### Formation energy, Young's modulus and elastic constant C11: results for crystals that contain indium

The table below lists formation energy, Young's modulus and elastic constant C11 for 11 crystals that contain indium, calculated with MACE-MPA-0 in MACE.

| crystal | formation energy (eV/atom) | Young's modulus (GPa) | C11 (GPa) |
|---|---|---|---|
| InAgSe2 (P3m1) | -0.3652 | 23.80 | 53.17 |
| InAlSb2 (P-4m2) | -0.1388 | 52.91 | 79.16 |
| In3SbP2 (P3m1) | -0.1497 | 54.18 | 86.29 |
| In7As2P5 (R3m) | -0.2311 | 68.57 | 105.35 |
| In2CO (P-6m2) | -0.0719 | 84.20 | 130.17 |
| ThInIr (P-62m) | -0.7605 | 106.09 | 165.39 |
| Al5InPN5 (P3m1) | -0.9598 | 161.06 | 240.63 |
| Sc2Al3InN6 (P3m1) | -1.1966 | 74.21 | 255.15 |
| Ga2In3N5 (R-3m) | 0.1849 | 227.95 | 307.88 |
| Al2Ga3InN6 (P-4m2) | -0.7148 | 225.46 | 314.92 |
| InIr3 (Cu3Au type) | 0.1200 | 261.06 | 334.30 |

The highest elastic constant C11 in the table belongs to InIr3 at 334.30 GPa, the lowest to InAgSe2 at 53.17 GPa. The table shows a tendency for Young's modulus to be higher where elastic constant C11 is higher. The tendency does not hold for Sc2Al3InN6 and ThInIr. With elastic constant C11 values of 255.15 GPa and 165.39 GPa, the Young's modulus of Sc2Al3InN6 is lower: 74.21 GPa against 106.09 GPa. Averaged over the 4 crystals that contain nitrogen, elastic constant C11 is 279.64 GPa. Over the other crystals it is 136.26 GPa.